### Data set: phosphorus-doped crystals that contain sulfur and their change in volume per atom, maximum gap near the Fermi level and distance to the site's neighbours

We consider 11 phosphorus-doped crystals that contain sulfur. For each of them, change in volume per atom, maximum gap near the Fermi level and distance to the site's neighbours were calculated with PBE+D3(BJ), using VASP.

```
crystal     crystal structure                                                               defect  change in volume (%)  max. gap near the Fermi level (eV)  mean distance to neighbours (Å)
Mo2TeS3                    Cm                                            P-doped, cell of 24 atoms                 −3.08                               0.360                            2.425
WS2                  P6_3/mmc    P-doped, +2% biaxial strain in the (0001) plane, cell of 24 atoms                 −1.18                               0.438                            2.426
Hg3SeS2                    C2                                            P-doped, cell of 24 atoms                 −1.66                               0.660                            2.432
Sn4Se5S3                   Cm                                            P-doped, cell of 24 atoms                 −2.92                               0.274                            2.606
WMoS4                     R3m                                            P-doped, cell of 24 atoms                 −1.55                               0.561                            2.408
MoS2                 P6_3/mmc  P-doped, +1.5% biaxial strain in the (0001) plane, cell of 24 atoms                 −1.75                               0.296                            2.415
MgAl2Se2S2               R-3m  P-doped, −2.4% biaxial strain in the (0001) plane, cell of 28 atoms                 −0.31                               2.318                            2.316
HfS2                CdI2 type    P-doped, −1% biaxial strain in the (0001) plane, cell of 27 atoms                 −1.71                               0.458                            2.554
W2Se3S                   P3m1                                            P-doped, cell of 24 atoms                 −0.67                               0.424                            2.420
Sn2SeS3                Pmc2_1                                            P-doped, cell of 24 atoms                 −2.25                               0.271                            2.602
HfSn2S6                  C2/m                                            P-doped, cell of 27 atoms                 −2.12                               0.252                            2.594
```

The largest maximum gap near the Fermi level in the table belongs to P-doped MgAl2Se2S2, at 2.318 eV. The smallest belongs to P-doped HfSn2S6, at 0.252 eV. Next we compare the maximum gap near the Fermi level with the change in volume per atom. Crystals with a larger maximum gap near the Fermi level mostly have a larger change in volume per atom as well.

An exception to the trend: P-doped Mo2TeS3 has a larger maximum gap near the Fermi level than P-doped HfSn2S6 (0.360 eV against 0.252 eV), but a smaller change in volume per atom (−3.08 % against −2.12 %). Next, compare P-doped Hg3SeS2 with P-doped W2Se3S. This comparison also goes against the tendency. The maximum gap near the Fermi level is 0.660 eV for P-doped Hg3SeS2 and 0.424 eV for P-doped W2Se3S, so the maximum gap near the Fermi level of P-doped Hg3SeS2 is larger. The change in volume per atom is −1.66 % for P-doped Hg3SeS2 and −0.67 % for P-doped W2Se3S. Thus the change in volume per atom of P-doped Hg3SeS2 is smaller than that of P-doped W2Se3S.